**Point defects in crystals that contain germanium: distance to the site's neighbours and change in volume per atom**

The table lists distance to the site's neighbours and change in volume per atom for 9 point defects in crystals that contain germanium, calculated with MACE-MPA-0+D3(BJ) in MACE.

| crystal | crystal structure | defect | mean distance to neighbours (Å) | change in volume (%) |
|---|---|---|---|---|
| MgTiAu2Ge2 | R3m | Si-doped, cell of 24 atoms | 2.8609 | −0.7 |
| CdGeAs2 | I-42d | Ga-doped, cell of 32 atoms | 2.4511 | 0.1 |
| GeP | C2/m | Al-doped, cell of 36 atoms | 2.4288 | 0.3 |
| SiGe | R-3m | Ga-doped, cell of 28 atoms | 2.4092 | 0.5 |
| Si2Ge3SnN8 | Pm | Bi-doped, cell of 28 atoms | 2.2516 | 1.5 |
| ZnGeO3 | R-3 | Sb-doped, cell of 40 atoms | 2.0065 | 2.2 |
| Ge3N4 | P31c | O-doped, cell of 28 atoms | 1.9391 | 0.6 |
| GeSn2N4 | Pm | 12.5% Al | 1.8992 | −4.5 |
| Ba2ZnGe2O7 | P-42_1m | Al-doped, cell of 24 atoms | 1.7783 | 0.1 |

The largest change in volume per atom in the table belongs to Sb-doped ZnGeO3 (2.2 %), the smallest to GeSn2N4 with 12.5% Al (−4.5 %). The values of distance to the site's neighbours and change in volume per atom in the table are not related in a clear way.